For this table we took 14 point defects in crystals that contain molybdenum and ran GFN1-xTB calculations in tblite to get their maximum shift of a host atom, outward shift of the neighbours and maximum gap near the Fermi level.

```
crystal     crystal structure                                                                                defect  max. shift of a host atom (Å)  mean outward shift of neighbours (Å)  max. gap near the Fermi level (eV)
WMoSe4                  P-6m2  Se vacancy (next to 3 W), −1.6% biaxial strain in the (0001) plane, cell of 23 atoms                           0.11                                  -0.1                               0.251
WMo3Se8                  Pmm2                                            Se vacancy (site 4 of 4), cell of 23 atoms                           0.20                                  -0.1                               0.290
Mo4TeSe7                 P3m1                                            Se vacancy (site 3 of 7), cell of 35 atoms                           0.28                                  -0.2                               0.408
W3MoSe8                 P-6m2                                            Se vacancy (site 2 of 4), cell of 35 atoms                           0.19                                  -0.2                               0.521
W3MoS8                   Imm2                                       S-on-W antisite (site 2 of 2), cell of 24 atoms                           0.10                                   0.0                               0.530
W3MoSe4S4                Pmm2                                   Se vacancy (next to 1 Mo and 2 W), cell of 23 atoms                           0.16                                  -0.1                               0.572
W3MoSe7S                 P3m1                                            Se vacancy (site 4 of 7), cell of 35 atoms                           0.19                                  -0.2                               0.587
W2Mo2Se3S5                 Pm                            Se-on-Mo antisite (next to 5 S and 1 Se), cell of 24 atoms                           0.11                                   0.0                               0.624
WMo3Se5S3                P3m1                                      S-on-Se antisite (site 5 of 5), cell of 36 atoms                           0.03                                   0.0                               0.801
Mo3Se2S4                    –                                                   Se vacancy, sheet, cell of 35 atoms                           0.25                                  -0.1                               0.910
WMoSe3S                  P3m1                                                    Mo-on-W antisite, cell of 24 atoms                           0.03                                   0.0                               0.925
MoSeS                   P-6m2            Se-on-S antisite, +2% biaxial strain in the (0001) plane, cell of 24 atoms                           0.02                                   0.0                               0.945
WMoSe2S2                 P3m1                                     W-on-Mo antisite (next to 6 Se), cell of 36 atoms                           0.03                                   0.0                               1.043
WMoS4                       –                                             Mo-on-W antisite, sheet, cell of 36 atoms                           0.03                                   0.0                               1.609
```

Of all the crystals, the Mo-on-W antisite in WMoS4 had the largest maximum gap near the Fermi level, 1.609 eV, and the Se vacancy in WMoSe4 had the smallest maximum gap near the Fermi level, 0.251 eV. There was a rough trend the other way round: a larger maximum shift of a host atom tended to come with a smaller maximum gap near the Fermi level. An exception we marked was the Se vacancy in Mo3Se2S4. Its maximum shift of a host atom of 0.25 Å was larger than the 0.11 Å of the Se vacancy in WMoSe4, but its maximum gap near the Fermi level of 0.910 eV came out larger than the 0.251 eV of the Se vacancy in WMoSe4. We grouped together the 10 crystals that contain sulfur. Their maximum gap near the Fermi level averaged 0.855 eV, while the other crystals averaged 0.367 eV.